# Formation energy and band gap across a set of crystals that contain selenium

Using ABINIT 10.8.3 at the PBEsol level, we computed the formation energy and band gap of 7 crystals that contain selenium. The table collects these results. The mean atomic mass in the table is not a result of the calculations. It follows from the formula alone.

```
crystal,structure,mean atomic mass (u),formation energy (eV/atom),band gap (eV)
Zn2HgTe2Se,P3m1,110.9,-0.319,0.0
PtTeSe,P3m1,133.9,-0.377,0.0
SnPb6Se7,R-3,136.8,-0.522,0.0
ZnSn4Te4Se,R3m,113.0,-0.279,0.0
ZnIn2Se4,Ama2,87.3,-0.548,0.7
MgCdSeS,R3m,61.9,-0.956,1.3
TiSe2O6,P2_1/c,33.5,-1.581,2.6
```

Compare the formation energy with the band gap: where the first is higher, the second is usually smaller. The formation energy is highest for ZnSn4Te4Se, at -0.279 eV/atom, and lowest for TiSe2O6, at -1.581 eV/atom.